For 7 films that contain gallium, we calculated the electron affinity and band gap with PBEsol in GPAW, and the results are listed in the table.

| crystal | crystal structure | film | electron affinity (eV) | band gap (eV) |
|---|---|---|---|---|
| AlGaInSb3(100) | Imm2 | 11.1 Å | 4.16 | 0.45 |
| LiGaS2(100) | Pna2_1 | 13.1 Å | 3.62 | 2.45 |
| AlGaInBiSb4(100) | I-4 | 6.4 Å | 4.16 | 0.66 |
| AlGa4InAs6(010) | Cm | 18.2 Å | 4.25 | 0.77 |
| GaP(11-20) | wurtzite | 7.8 Å | 3.90 | 1.69 |
| AlGa4As5(100) | Imm2 | 8.1 Å | 4.08 | 0.99 |
| GaInAsP(11-20) | P3m1 | 4.1 Å | 3.71 | 1.73 |

Of all the crystals listed, AlGa4InAs6(010) has the largest electron affinity (4.25 eV) and LiGaS2(100) the smallest (3.62 eV). A larger band gap usually goes with a smaller electron affinity in this table. This is a tendency, and it has exceptions.

A counterexample is AlGa4InAs6(010), which has a larger band gap than AlGaInSb3(100) (0.77 eV against 0.45 eV) and still an electron affinity that is larger (4.25 eV against 4.16 eV). Averaged over the 4 crystals that contain aluminium, the electron affinity is 4.16 eV, compared with 3.74 eV for the remaining ones.